This table covers 10 point defects in crystals that contain oxygen. For each, it gives the maximum shift of a host atom, gap between filled and empty levels and defect formation energy. We calculated them with PBE in the unnamed plane-wave code.

<table>
<tr><th>crystal</th><th>crystal structure</th><th>defect</th><th>max. shift of a host atom (Å)</th><th>gap between filled and empty levels (eV)</th><th>defect formation energy (eV)</th></tr>
<tr><td>Sc3GaO6</td><td>R-3</td><td>Sc vacancy (site 2 of 2), cell of 39 atoms</td><td>0.2</td><td>0.0</td><td>12.280</td></tr>
<tr><td>Be2Al3GaO8</td><td>Pm</td><td>Al vacancy (site 1 of 3), cell of 41 atoms</td><td>0.3</td><td>0.0</td><td>11.947</td></tr>
<tr><td>Zn2GeSnO6</td><td>R3</td><td>Sn vacancy, cell of 39 atoms</td><td>0.5</td><td>0.0</td><td>8.713</td></tr>
<tr><td>Ba3Zr2O7</td><td>I4/mmm</td><td>O vacancy (site 3 of 3), cell of 23 atoms</td><td>0.1</td><td>0.0</td><td>6.027</td></tr>
<tr><td>MgO</td><td>wurtzite</td><td>Cu interstitial, cell of 49 atoms</td><td>1.1</td><td>0.0</td><td>5.123</td></tr>
<tr><td>ZrTiN2O</td><td>Cc</td><td>N vacancy (site 1 of 2), cell of 29 atoms</td><td>0.3</td><td>0.0</td><td>3.155</td></tr>
<tr><td>GaBO3</td><td>R-3c</td><td>Li interstitial, cell of 41 atoms</td><td>0.4</td><td>0.0</td><td>1.676</td></tr>
<tr><td>In2CdO4</td><td>spinel</td><td>H interstitial, cell of 29 atoms</td><td>0.4</td><td>0.0</td><td>0.511</td></tr>
<tr><td>ZrHf3O8</td><td>I-42m</td><td>Zr-on-Hf antisite (site 2 of 2), cell of 48 atoms</td><td>0.0</td><td>4.4</td><td>0.069</td></tr>
<tr><td>HgSnCO</td><td>R3m</td><td>C vacancy, cell of 63 atoms</td><td>0.2</td><td>0.1</td><td>-0.019</td></tr>
</table>

The lowest defect formation energy belongs to the C vacancy in HgSnCO (-0.019 eV). The highest belongs to the Sc vacancy in Sc3GaO6 (12.280 eV). Crystals with a higher defect formation energy mostly have a smaller gap between filled and empty levels. An exception is the Zr-on-Hf antisite in ZrHf3O8. Its defect formation energy of 0.069 eV is higher than the -0.019 eV of the C vacancy in HgSnCO. Its gap between filled and empty levels of 4.4 eV is larger than the 0.1 eV of the C vacancy in HgSnCO. A mean defect formation energy of 8.634 eV holds for the 3 crystals that contain gallium. The other crystals have a mean defect formation energy of 3.368 eV.

Only neutral defects are considered. The energies are for atoms exchanged with the pure elements.